Overview of Fermi velocity and density of states near the Fermi level in crystals of space group R-3m

For 11 crystals of space group R-3m, we calculated the Fermi velocity and density of states near the Fermi level with optB86b-vdW in VASP 6.6.1, and the results are collected below. For the structures, we used geometries relaxed with PBE. The column for mean atomic mass is derived from the formula alone and is not a calculated result.

\begin{tabular}{lrrr}
\hline
crystal & mean Fermi velocity (×10⁵ m/s) & mean atomic mass (u) & DOS within 0.2 eV of the Fermi level (states/eV per atom) \\
\hline
MgFeO2 & 1.91 & 28 & 0.45 \\
NiCu & 3.42 & 61 & 0.88 \\
TiTaSi2 & 3.97 & 71 & 0.62 \\
ScAlAs2 & 4.68 & 55 & 0.19 \\
CdSnTe2 & 5.77 & 122 & 0.26 \\
Ti2CN & 5.84 & 30 & 0.34 \\
CuPt & 7.38 & 129 & 0.43 \\
TaNbC2 & 7.38 & 74 & 0.35 \\
MgPb & 11.62 & 116 & 0.32 \\
GaPb & 11.96 & 138 & 0.45 \\
ZnPb & 12.57 & 136 & 0.44 \\
\hline
\end{tabular}

The Fermi velocity is highest for ZnPb and lowest for MgFeO2, at 12.57 ×10⁵ m/s and 1.91 ×10⁵ m/s respectively. On the whole, crystals with a higher Fermi velocity also have a higher mean atomic mass, though the trend is not strict.

This does not hold for Ti2CN and TiTaSi2. The Fermi velocity of Ti2CN is higher (5.84 ×10⁵ m/s against 3.97 ×10⁵ m/s), but its mean atomic mass of 30 u is lower than the 71 u of TiTaSi2. TaNbC2 and CdSnTe2 go against the tendency as well. With 7.38 ×10⁵ m/s, TaNbC2 has the higher Fermi velocity (the figure for CdSnTe2 is 5.77 ×10⁵ m/s), but at 74 u its mean atomic mass is lower than that of CdSnTe2, 122 u. CdSnTe2 and Ti2CN have almost the same Fermi velocity (5.77 ×10⁵ m/s and 5.84 ×10⁵ m/s), but their mean atomic mass differs clearly: 122 u against 30 u.